**Defect formation energy, gap between filled and empty levels and outward shift of the neighbours for a set of point defects in crystals that contain zinc**

Here we list defect formation energy, gap between filled and empty levels and outward shift of the neighbours for 8 point defects in crystals that contain zinc. The calculations used PBE+D3(BJ) and were run in VASP 6.6.1.

```
crystal     crystal structure                                                                              defect  defect formation energy (eV)  gap between filled and empty levels (eV)  mean outward shift of neighbours (Å)
ZnPbTeSe                  R3m                                                        Se vacancy, cell of 27 atoms                         1.648                                     0.332                                  -0.5
MgZn2Sn3O6                 Pm                                          Sn vacancy (site 3 of 3), cell of 23 atoms                         1.938                                     0.613                                   0.3
ZnSnSe2                   R3m                                  Sn-on-Se antisite (next to 3 Sn), cell of 28 atoms                         1.364                                     0.000                                  -0.1
ZnO                 rock salt                                                         O vacancy, cell of 31 atoms                         1.423                                     1.310                                  -0.1
ZnIn2S4                   R3m                                          S vacancy (next to 4 In), cell of 27 atoms                         1.582                                     0.799                                  -0.3
ZnSnTeSe                  R3m                                                        Zn vacancy, cell of 27 atoms                         0.724                                     0.000                                  -0.5
ZnCdP2S6                   C2                                                         P vacancy, cell of 29 atoms                         2.712                                     0.286                                  -0.4
Zn2NCl                   P3m1  Zn vacancy (3-fold site), +2% biaxial strain in the (0001) plane, cell of 35 atoms                         3.489                                     0.182                                   0.3
```

The outward shift of the neighbours does not follow the gap between filled and empty levels in any clear way in these data. For the 3 crystals that contain selenium, the gap between filled and empty levels averages 0.111 eV. For the remaining crystals it averages 0.638 eV.

The defects listed have no charge. Their energies use the pure elements as the source and sink of atoms.